### Maximum lasting d-shell moment and maximum instantaneous d-shell moment of crystals that contain lanthanum

Below are maximum lasting d-shell moment and maximum instantaneous d-shell moment of 12 crystals that contain lanthanum, calculated with PBEsol+DMFT using w2dynamics 1.1.5 on the bands of Quantum ESPRESSO 7.5. The crystal structures were relaxed beforehand with HSE06. DMFT describes the paramagnet at 600 K. Mean atomic masses come straight from the formulas, not from the calculations.

```
crystal            max. lasting moment of a d shell (μB)  max. instantaneous moment of a d shell (μB)  mean atomic mass (u)
La2InFeO6 (R-3)                                    4.687                                         4.72                    54
La2MnCdO6 (R-3)                                    2.968                                         3.17                    54
La2MnCdO6 (R3)                                     2.968                                         3.17                    54
La2MgMnO6 (R-3)                                    2.919                                         3.12                    45
Ba2LaRuO6 (R-3)                                    2.389                                         2.70                    61
Ba2LaRuO6 (P-1)                                    2.384                                         2.70                    61
La2NiO4 (I4/mmm)                                   1.824                                         1.88                    57
LaNbS4 (C2/c)                                      0.000                                         1.63                    60
La2TaNbS8 (C2)                                     0.073                                         1.63                    67
La2TiInO6 (R-3)                                    0.919                                         1.33                    54
La2NiS4 (I4/mmm)                                   0.536                                         1.10                    66
La2NiSe4 (I4/mmm)                                  0.547                                         1.08                    93
```

Of all entries, La2InFeO6 has the largest maximum instantaneous d-shell moment (4.72 μB) and La2NiSe4 the smallest (1.08 μB). Crystals with a larger maximum instantaneous d-shell moment mostly have a larger maximum lasting d-shell moment as well. The trend does not hold for LaNbS4 and La2NiSe4. Although the maximum instantaneous d-shell moment of LaNbS4 is larger (1.63 μB versus 1.08 μB), its maximum lasting d-shell moment is smaller (0.000 μB versus 0.547 μB). For the 8 entries that contain oxygen, the mean maximum instantaneous d-shell moment comes to 2.85 μB, while the rest come to 1.36 μB.